# Films with (110) faces and their minimum direct gap and ionisation energy

The minimum direct gap and ionisation energy shown here for 17 films with (110) faces were obtained by calculation, with PBE as the method and PySCF as the program. The crystal structures were relaxed beforehand with PBEsol.

```
crystal         crystal structure                     film  minimum direct gap (eV)  ionisation energy (eV)
InAs(110)             zinc blende                    4.3 Å                    1.648                   4.954
AlIn2N3(110)                    –  11 Å, Al at the surface                    0.545                   5.194
ZnS(110)              zinc blende                   15.2 Å                    2.370                   6.038
GeSnTeSe(110)                P4mm                    8.9 Å                    0.477                   4.432
GaSb(110)             zinc blende                    4.3 Å                    1.298                   4.718
AlP(110)              zinc blende                    7.7 Å                    1.786                   5.820
PbS(110)                rock salt                    8.3 Å                    1.332                   4.463
Sb4Te3Se3(110)                P-1                    7.0 Å                    0.681                   4.924
AlN(110)              zinc blende                    6.2 Å                    2.825                   5.699
ScIn2N3(110)                    –  11 Å, Sc at the surface                    0.726                   3.429
CdTe(110)             zinc blende                    7.0 Å                    1.632                   5.190
SnS2(110)                   I-42d                   10.2 Å                    1.528                   6.506
VGaS4(110)                   Cmcm                    5.6 Å                    0.904                   4.631
InP(110)              zinc blende                    6.2 Å                    1.099                   5.199
ZnSe(110)             zinc blende                    6.0 Å                    2.103                   5.551
LaSb(110)               rock salt                    4.6 Å                    0.707                   3.874
HgTe(110)             zinc blende                    6.9 Å                    0.916                   4.540
```

There is a tendency here: where the ionisation energy is higher, the minimum direct gap is mostly larger as well. AlIn2N3(110) does not fit this tendency: its ionisation energy is higher than that of PbS(110) (5.194 eV against 4.463 eV), yet its minimum direct gap is smaller (0.545 eV against 1.332 eV).